# Crystals that contain tellurium: effective electron mass, minimum direct gap and effective hole mass

Here we compare 10 crystals that contain tellurium. For each, the table gives the effective electron mass, minimum direct gap and effective hole mass. These were calculated with WC, using GPAW 26.7.0. The geometries come from an earlier relaxation with PBE.

```
crystal,structure,electron mass (mₑ),minimum direct gap (eV),hole mass (mₑ)
Mg4Te3Se,P3m1,0.19,1.86,0.50
Mg6Te5S,Cm,0.19,1.81,0.49
Bi2TeS2,I4_1md,0.89,1.32,1.50
TiTl2CdTe4,I-42m,0.40,1.00,0.62
Pb4Te3Se,P3m1,0.27,0.93,0.35
Ge3TeSeS,P3m1,0.36,0.58,0.29
ZnCdTe2,R3m,0.05,0.51,0.13
Zn4Te3Se,P3m1,0.07,0.48,0.18
Cd6Te5S,Cm,0.05,0.34,0.13
BiSbTe2Se,Cm,0.11,0.33,0.26
```

A larger effective electron mass usually means a larger effective hole mass in this table. The link is a tendency, not an exact one. An exception appears with Ge3TeSeS and Mg4Te3Se. Of the two, Ge3TeSeS has the larger effective electron mass: 0.36 mₑ versus 0.19 mₑ. Its effective hole mass, however, is smaller: 0.29 mₑ versus 0.50 mₑ.